Shear modulus and Poisson's ratio for a set of crystals of space group R-3m that contain silver

Below are the shear modulus and Poisson's ratio of 7 crystals of space group R-3m that contain silver, all calculated in the unnamed code at the r2SCAN level.

```
crystal    shear modulus (GPa)  Poisson's ratio
Cu3AgO2                    9.4             0.45
InAgS2                    20.2             0.38
GaAgO2                    48.6             0.36
ScAgO2                    39.7             0.37
Ti3Co4Ag                  52.4             0.37
LaAgO2                    23.2             0.39
AlGaAg2O4                 55.1             0.35
```

The Poisson's ratio is highest for Cu3AgO2, at 0.45, and lowest for AlGaAg2O4, at 0.35. Crystals with a higher shear modulus mostly have a lower Poisson's ratio. The trend fails for Ti3Co4Ag against GaAgO2. With the higher shear modulus (52.4 GPa against 48.6 GPa), Ti3Co4Ag has the higher Poisson's ratio (0.37 against 0.36).